Calculated maximum atomic spin moments for crystals of space group R3 that contain oxygen

The table lists the maximum atomic spin moments of 6 crystals of space group R3 that contain oxygen, calculated with LDA+U in VASP. The geometries used here come from earlier relaxations with PBE. The column for mean atomic mass comes from the formula, not from the calculations.

```
crystal,mean atomic mass (u),max. spin moment of an atom (μB)
Ti2MnCdO6,35.9,4.59
MgTi2CoO6,27.5,2.69
AlFeBiAsO6,46.3,4.26
AlFeBi2O6,59.7,4.20
Hf2FeCuO6,57.2,4.32
Zr2FeCuO6,39.8,4.31
```

No clear trend links the maximum atomic spin moment to the mean atomic mass across these crystals.